### Calculation of minimum direct gap and formation energy for crystals of space group P2/m that contain oxygen

This table contains 10 crystals of space group P2/m that contain oxygen. Their minimum direct gap and formation energy were computed in Quantum ESPRESSO 7.5 with PBEsol. The values of mean atomic mass were obtained from the formula, not from the calculations.

| crystal | minimum direct gap (eV) | formation energy (eV/atom) | mean atomic mass (u) |
|---|---|---|---|
| HfSiGe2O8 | 1.9 | −2.3851 | 40 |
| Mg4GaCuO6 | 0.9 | −2.1801 | 27 |
| LiCu7O4 | 0.8 | −0.5669 | 43 |
| Hf3SiO8 | 3.0 | −3.3014 | 58 |
| Cu7AgO4 | 0.6 | −0.3534 | 51 |
| Cu7AuO4 | 0.4 | −0.3261 | 59 |
| Zr3SiO8 | 2.6 | −3.1913 | 36 |
| HfSiSn2O8 | 2.0 | −2.3520 | 48 |
| HfTi2SiO8 | 1.7 | −3.0860 | 36 |
| Ti3SiO8 | 1.5 | −3.0183 | 25 |

Of all entries, Hf3SiO8 has the largest minimum direct gap, at 3.0 eV, while Cu7AuO4 has the smallest, at 0.4 eV. A tendency is seen for the formation energy to fall as the minimum direct gap rises: a larger minimum direct gap mostly goes with a lower formation energy. This tendency is not followed by HfSiSn2O8 and HfTi2SiO8. Although HfSiSn2O8 has the larger minimum direct gap (2.0 eV, compared with 1.7 eV for HfTi2SiO8), its formation energy of −2.3520 eV/atom is higher than the −3.0860 eV/atom of HfTi2SiO8. A steady rise of the minimum direct gap is found down the group in the series Ti3SiO8 1.5 eV, Zr3SiO8 2.6 eV, Hf3SiO8 3.0 eV.